Calculated mean nearest-neighbour distance and surface energy of films that contain sulfur

All values in the table were calculated with PET-OMat-S+D3(BJ) in UPET and give the mean nearest-neighbour distance and surface energy of 13 films that contain sulfur.

```
crystal            crystal structure    film  mean nearest-neighbour distance (Å)  surface energy (J/m²)
CdHgTeS(11-20)                   R3m   6.5 Å                               2.5913                    0.3
Mg3HgTe2S2(11-20)               P3m1   4.3 Å                               2.4944                    0.4
Zn5Te3S2(11-20)                  R3m   6.1 Å                               2.4196                    0.4
Zn3Cd2SeS4(11-20)                R3m   4.0 Å                               2.3417                    0.5
Na3PS4(001)                    I-43m  10.4 Å                               2.3369                    0.5
Zn2CdSeS2(11-20)                P3m1   5.9 Å                               2.3570                    0.5
ZnCd2SeS2(100)                  Imm2   8.1 Å                               2.3941                    0.5
MgZn2S3(11-20)                   R3m   3.8 Å                               2.2839                    0.6
ZnCd2S3(100)                      C2  18.0 Å                               2.3878                    0.6
BaAg2S2(11-20)                 P-3m1   8.8 Å                               2.6374                    0.6
Li2ScBiS4(010)                  C2/m   7.6 Å                               2.4270                    0.8
Na2LaLuS4(010)                  C2/m  10.1 Å                               2.6930                    1.0
RuS2(100)                       Pnnm  11.3 Å                               2.2229                    2.0
```

Na2LaLuS4(010) has the largest mean nearest-neighbour distance in the table (2.6930 Å), and RuS2(100) has the smallest mean nearest-neighbour distance (2.2229 Å). In this set, the mean nearest-neighbour distance does not follow the surface energy in any clear way.